**Computed surface energy and mean nearest-neighbour distance, films with (100) faces**

The data set covers 10 films with (100) faces. Their surface energy and mean nearest-neighbour distance are computed values, from r2SCAN+D3(BJ) calculations run in the unnamed plane-wave code.

| crystal | crystal structure | film | surface energy (J/m²) | mean nearest-neighbour distance (Å) |
|---|---|---|---|---|
| AlGa4P5(100) | Imm2 | 5.8 Å | 1.160 | 2.33 |
| IrO2(100) | P4_2/mnm | 4.5 Å | 2.468 | 1.93 |
| LaScO3(100) | Pnma | 8.6 Å | 1.480 | 2.12 |
| KLaHf2O6(100) | I-42m | 8.5 Å | 1.503 | 2.12 |
| Ga2O3(100) | Pbcn | 3.7 Å | 1.638 | 1.89 |
| V2O5(100) | Pmmn | 7.1 Å | 0.658 | 1.66 |
| ZrTiO4(100) | Pmma | 3.9 Å | 0.932 | 1.90 |
| InAu3Sb2(100) | I4/mmm | 7.9 Å | 0.923 | 2.76 |
| ZnO(100) | P4_2/mnm | 11.0 Å | 0.939 | 1.90 |
| Sc4InN5(100) | C2/m | 18.4 Å | 3.831 | 2.15 |

Sorting by surface energy does not bring the values of mean nearest-neighbour distance into any recognisable order. Across the set, mean nearest-neighbour distance ranges from 1.66 Å for V2O5(100) to 2.76 Å for InAu3Sb2(100).